**Crystals of space group I-4m2: calculated formation energy and effective hole mass**

The table below lists the formation energy and effective hole mass of 12 crystals of space group I-4m2, all calculated with LDA in VASP. These results say nothing about whether each crystal can be made in practice, and a few of them exist so far only on paper.

| crystal | formation energy (eV/atom) | hole mass (mₑ) |
|---|---|---|
| ZrTiO4 | -3.60 | 2.55 |
| Th2SiGeO8 | -3.45 | 1.32 |
| LuScNb2O8 | -3.33 | 1.36 |
| YNbSiGeO8 | -3.03 | 2.80 |
| ZrHfGe2O8 | -2.99 | 2.29 |
| NbAlSiGeO8 | -2.78 | 2.38 |
| TaNbGa2O8 | -2.69 | 0.94 |
| SiGeO4 | -2.49 | 2.49 |
| Mg6ZnS7 | -1.42 | 0.90 |
| Zn5TeS4 | -0.75 | 0.44 |
| Ga2InN3 | -0.56 | 0.25 |
| Mg2CdHg2Te5 | -0.45 | 0.15 |

Of all the crystals in the table, Mg2CdHg2Te5 has the highest formation energy, -0.45 eV/atom, and ZrTiO4 the lowest, -3.60 eV/atom. There is a general tendency for the formation energy to be lower in crystals whose effective hole mass is larger, even if not every pair follows it. A case that runs against it is SiGeO4, whose effective hole mass of 2.49 mₑ exceeds the 1.32 mₑ of Th2SiGeO8, while its formation energy of -2.49 eV/atom is higher than the value for Th2SiGeO8, -3.45 eV/atom. Likewise, NbAlSiGeO8 has a larger effective hole mass than LuScNb2O8 (2.38 mₑ versus 1.36 mₑ), but its formation energy is higher, with -2.78 eV/atom for NbAlSiGeO8 compared with -3.33 eV/atom for LuScNb2O8. If we split the table, the 8 crystals that contain oxygen come to a mean formation energy of -3.04 eV/atom, and the remaining ones to -0.80 eV/atom.